Crystals of three elements: mean nearest-neighbour distance and density

For 13 crystals of three elements I computed the mean nearest-neighbour distance and density using MACE-MPA-0 as implemented in MACE. The values are collected below. Mean atomic masses follow from the formulas and are given here only for comparison.

```json
[
  {"crystal": "Mn3FeIr12", "structure": "Im-3m", "mean nearest-neighbour distance (Å)": 2.71, "density (g/cm³)": 18.589, "mean atomic mass (u)": 158.0},
  {"crystal": "Ta2CuAu", "structure": "Pmmm", "mean nearest-neighbour distance (Å)": 2.75, "density (g/cm³)": 15.898, "mean atomic mass (u)": 155.6},
  {"crystal": "Mn2Au3Rh3", "structure": "P-4m2", "mean nearest-neighbour distance (Å)": 2.77, "density (g/cm³)": 13.419, "mean atomic mass (u)": 126.2},
  {"crystal": "CoNi2Cu3", "structure": "Pmmm", "mean nearest-neighbour distance (Å)": 2.50, "density (g/cm³)": 8.889, "mean atomic mass (u)": 61.2},
  {"crystal": "TaSbO5", "structure": "Cc", "mean nearest-neighbour distance (Å)": 1.94, "density (g/cm³)": 7.431, "mean atomic mass (u)": 54.7},
  {"crystal": "PbSb2O6", "structure": "P-31m", "mean nearest-neighbour distance (Å)": 2.09, "density (g/cm³)": 6.598, "mean atomic mass (u)": 60.7},
  {"crystal": "SrCu2Sb2", "structure": "P-3m1", "mean nearest-neighbour distance (Å)": 2.77, "density (g/cm³)": 5.923, "mean atomic mass (u)": 91.6},
  {"crystal": "NaGa6Pd", "structure": "P4/mmm", "mean nearest-neighbour distance (Å)": 2.66, "density (g/cm³)": 5.714, "mean atomic mass (u)": 68.5},
  {"crystal": "MgSnO3", "structure": "I4/mcm", "mean nearest-neighbour distance (Å)": 2.09, "density (g/cm³)": 5.205, "mean atomic mass (u)": 38.2},
  {"crystal": "Zn3SiO5", "structure": "P4/nmm", "mean nearest-neighbour distance (Å)": 1.81, "density (g/cm³)": 5.098, "mean atomic mass (u)": 33.8},
  {"crystal": "SrSnP", "structure": "P4/nmm", "mean nearest-neighbour distance (Å)": 2.66, "density (g/cm³)": 4.551, "mean atomic mass (u)": 79.1},
  {"crystal": "Mg3SnO", "structure": "Pm-3m", "mean nearest-neighbour distance (Å)": 2.35, "density (g/cm³)": 4.220, "mean atomic mass (u)": 41.5},
  {"crystal": "Na6BiSb", "structure": "P-6m2", "mean nearest-neighbour distance (Å)": 3.14, "density (g/cm³)": 3.198, "mean atomic mass (u)": 58.6}
]
```

Where the mean atomic mass is higher, the mean nearest-neighbour distance tends to be larger too, with some exceptions. An exception I find is Mn3FeIr12, whose mean atomic mass (158.0 u) is higher than that of Na6BiSb (58.6 u) while its mean nearest-neighbour distance (2.71 Å) is smaller than that of Na6BiSb (3.14 Å).